**Table of Fermi velocity, density and lattice parameter a for crystals with the rock-salt structure**

This table collects calculated values of Fermi velocity, density and lattice parameter a for 19 crystals with the rock-salt structure. The calculations used LDA as implemented in Quantum ESPRESSO 7.5.

```
crystal  mean Fermi velocity (×10⁵ m/s)  density (g/cm³)  a (Å)
HgTe                              9.278           10.354  5.949
CuSe                              8.961            7.615  4.991
AlAs                              7.591            4.767  5.217
YBi                               7.575            8.396  6.177
NbS                               7.427            6.790  4.963
WC                                7.415           16.134  4.320
LaSe                              7.075            6.775  5.978
HfB                               7.013           11.783  4.743
NbP                               6.934            6.612  4.993
GeC                               6.877            7.019  4.311
AlP                               6.625            3.081  4.999
ScBi                              6.553            8.344  5.869
CdTe                              6.084            7.686  5.919
CuO                               4.918            7.521  4.126
TiAs                              4.573            6.216  5.081
VB                                4.438            5.494  4.211
ZnS                               4.247            5.291  4.964
MoP                               3.954            7.278  4.875
CdO                               2.346            8.489  4.649
```

Of all crystals in the table, WC has the highest density, at 16.134 g/cm³. The lowest density belongs to AlP, at 3.081 g/cm³. Sorting the crystals by Fermi velocity leaves their densities without a recognizable pattern. The Fermi velocity hardly separates AlP (6.625 ×10⁵ m/s) from ScBi (6.553 ×10⁵ m/s). The density does, with 3.081 g/cm³ against 8.344 g/cm³.